For 13 point defects in crystals that contain selenium, the distance to the site's neighbours and maximum gap near the Fermi level given below were calculated with PBEsol in VASP 6.6.1.

\begin{tabular}{lrrrr}
\hline
crystal & crystal structure & defect & mean distance to neighbours (Å) & max. gap near the Fermi level (eV) \\
\hline
Sb2Te2Se & – & 25\% As, sheet & 2.96 & 0.588 \\
PbSe & I4/mmm & 25\% Au, +1\% biaxial strain in the (001) plane & 2.96 & 0.205 \\
Pb2TeSe & R-3m & Ag-doped, cell of 28 atoms & 2.95 & 0.603 \\
Sn4Se5S3 & Cm & Br-doped, cell of 24 atoms & 2.89 & 0.205 \\
CdPb4SeS4 & Cm & 12.5\% P & 2.83 & 0.470 \\
Zn4SeS3 & Pm & 16.7\% Cl & 2.55 & 1.558 \\
Be2GaCuSe4 & I-42m & Mg-doped, cell of 32 atoms & 2.52 & 1.283 \\
Al2CdSe4 & I4\_1/amd & Zn-doped, cell of 28 atoms & 2.47 & 1.380 \\
CdPbSe2 & P6\_3mc & Al-doped, cell of 32 atoms & 2.42 & 0.885 \\
Zn2SeS & R3m & 25\% P & 2.30 & 1.320 \\
Zn8Se3S5 & P3m1 & 6.67\% P & 2.29 & 1.306 \\
BeSe & zinc blende & S-doped, cell of 54 atoms & 2.13 & 2.459 \\
CuSeCN & R3m & As-doped, cell of 32 atoms & 1.88 & 1.581 \\
\hline
\end{tabular}

With a maximum gap near the Fermi level of 1.558 eV, Zn4SeS3 with 16.7% Cl nearly matches As-doped CuSeCN at 1.581 eV, yet the distance to the site's neighbours differs markedly, 2.55 Å against 1.88 Å. Crystals with a larger maximum gap near the Fermi level tend to have a smaller distance to the site's neighbours. Compared with Al-doped CdPbSe2, Zn4SeS3 with 16.7% Cl has a larger maximum gap near the Fermi level (1.558 eV against 0.885 eV) but a larger distance to the site's neighbours (2.55 Å against 2.42 Å), contrary to the trend. A mean maximum gap near the Fermi level of 0.541 eV is found for the 4 crystals that contain lead, compared with 1.298 eV for all others.